Computed values of mean nearest-neighbour distance and net spin moment per atom for crystals of three elements

For this report, the mean nearest-neighbour distance and net spin moment per atom of 12 crystals of three elements were calculated with PBEsol using VASP 6.6.1, and the results are collected in the following table. While the other values come from the calculations, the mean atomic mass is fixed by the formula of each crystal.

```
crystal       structure  mean nearest-neighbour distance (Å)  net moment per atom (μB)  mean atomic mass (u)
Eu2MgO3            Immm                                 2.28                     2.331                    63
Mn5PbS6            P3m1                                 2.39                     1.924                    56
MnAlAu2         Heusler                                 2.72                     0.962                   119
ErAgSn     half-Heusler                                 2.89                     0.880                   131
Co7Ag2Sn3          P3m1                                 2.50                     0.682                    82
Ni2PdPt            P2/m                                 2.59                     0.500                   105
Mn6AlGa            Cmmm                                 2.53                     0.380                    53
Ni6PtSn          P4/mmm                                 2.55                     0.233                    83
LaCeH6             R-3m                                 2.32                     0.127                    36
CeGa2Ag2         I4/mmm                                 2.65                     0.120                    99
VZn4N4            P-43m                                 1.99                     0.108                    41
Hf2MnCo         Heusler                                 2.69                     0.043                   118
```

The mean atomic mass and the mean nearest-neighbour distance appear to be linked, since a higher mean atomic mass generally comes with a larger mean nearest-neighbour distance in this set. An example that breaks the trend is Eu2MgO3, whose mean atomic mass of 63 u is higher than the 53 u of Mn6AlGa, but whose mean nearest-neighbour distance of 2.28 Å is smaller than the 2.53 Å of Mn6AlGa. The two ends of the range of mean nearest-neighbour distance are ErAgSn, with the largest mean nearest-neighbour distance of 2.89 Å, and VZn4N4, with the smallest mean nearest-neighbour distance of 1.99 Å.